**Table of change in volume per atom and maximum atomic spin moment for point defects in crystals that contain oxygen**

For 11 point defects in crystals that contain oxygen, change in volume per atom and maximum atomic spin moment as calculated with PBEsol using the unnamed code.

```
crystal,crystal structure,defect,change in volume (%),max. spin moment of an atom (μB)
ScVO4,I4_1/a,25% Pb,4.7,0.102
AlGa3O6,R3,"Hg-doped, cell of 40 atoms",2.6,0.176
TiO2,Pnma,6.25% Sb,1.6,0.098
Ba2TaAlO6,Fm-3m,"Zn-doped, cell of 40 atoms",1.5,0.121
BaCu3O4,Cmmm,"Au-doped, cell of 32 atoms",1.4,0.303
Y2Ti2O7,Fd-3m,"N-doped, cell of 44 atoms",0.5,0.498
MgZnGe2O6,R3,"N-doped, cell of 40 atoms",0.5,0.531
In2O3,R-3c,3.57% Li,-0.3,0.163
La2Ti2O7,Cmc2_1,"Fe-doped, cell of 44 atoms",-0.7,2.744
CdNi2O4,I4_1/a,"Ga-doped, cell of 28 atoms",-2.7,0.860
Zn3CoO4,Pm,"B-doped, cell of 32 atoms",-4.0,2.141
```

Maximum atomic spin moment tends to fall as change in volume per atom rises in this table. For Hg-doped AlGa3O6 the change in volume per atom is larger than for Zn-doped Ba2TaAlO6 (2.6 %, 1.5 %), but the maximum atomic spin moment is larger (0.176 μB, 0.121 μB).